Lattice parameter a, electronic permittivity, maximum zone-centre phonon frequency without LO shift and density of crystals of space group F-43m that contain hydrogen

Here are the lattice parameter a, electronic permittivity, maximum zone-centre phonon frequency without LO shift and density for 7 crystals of space group F-43m that contain hydrogen. All values were calculated with PBEsol, using VASP 6.6.1.

| crystal | a (Å) | electronic relative permittivity | max. phonon at Γ, no LO shift (cm⁻¹) | density (g/cm³) |
|---|---|---|---|---|
| NaBH4 | 5.9984 | 2.680 | 2392.2 | 1.16 |
| MgZnFeH6 | 6.2429 | 6.960 | 1961.5 | 4.14 |
| CaMgFeH6 | 6.6418 | 5.431 | 1807.4 | 2.86 |
| SrMgFeH6 | 6.8993 | 5.448 | 1755.0 | 3.52 |
| BaZnFeH6 | 7.1454 | 8.514 | 1721.3 | 4.82 |
| BaMgFeH6 | 7.2309 | 6.015 | 1695.5 | 3.93 |
| BaCdFeH6 | 7.2551 | 7.486 | 1702.9 | 5.42 |

The electronic permittivity ranges from 2.680 for NaBH4 to 8.514 for BaZnFeH6. On the whole, the electronic permittivity tends to be higher where the density is higher.

Compare BaCdFeH6 and BaZnFeH6: the density is higher for BaCdFeH6 (5.42 g/cm³, against 4.82 g/cm³), but the electronic permittivity is lower (7.486, against 8.514). Taking the 3 crystals that contain barium on their own, their electronic permittivity averages 7.338, against 5.130 for the rest.